# Minimum optical phonon frequency and lattice parameter a for a set of crystals with the Heusler structure

Calculations with PET-OMAD-S in UPET 0.3.1 were performed for 11 crystals with the Heusler structure, and the resulting minimum optical phonon frequency and lattice parameter a are collected in the table below. The mean atomic mass is determined by the formula alone and does not come from the calculations.

| crystal | mean atomic mass (u) | min. optical phonon at Γ (cm⁻¹) | a (Å) |
|---|---|---|---|
| NaSrHg2 | 127.9 | 44.7 | 7.5994 |
| MgAg2Au | 109.3 | 110.3 | 6.4793 |
| YCu2Pb | 105.8 | 111.2 | 6.6564 |
| TiTaMo2 | 105.2 | 156.0 | 6.3276 |
| YInAg2 | 104.9 | 90.7 | 6.8765 |
| V2RuW | 96.7 | 208.7 | 6.0175 |
| Ti2IrMo | 96.0 | 181.9 | 6.1766 |
| MgInSn2 | 94.1 | 61.4 | 7.3480 |
| ScInNi2 | 69.3 | 118.2 | 6.1840 |
| LiAl2Ru | 40.5 | 226.0 | 5.9715 |
| Li2MgIn | 38.3 | 144.5 | 6.6396 |

Crystals with a larger lattice parameter a mostly have a lower minimum optical phonon frequency. An exception is found in YCu2Pb and MgAg2Au: YCu2Pb has the larger lattice parameter a of the two (6.6564 Å against 6.4793 Å), yet its minimum optical phonon frequency is higher than that of MgAg2Au (111.2 cm⁻¹ against 110.3 cm⁻¹). The highest minimum optical phonon frequency in the table is found for LiAl2Ru (226.0 cm⁻¹), the lowest for NaSrHg2 (44.7 cm⁻¹).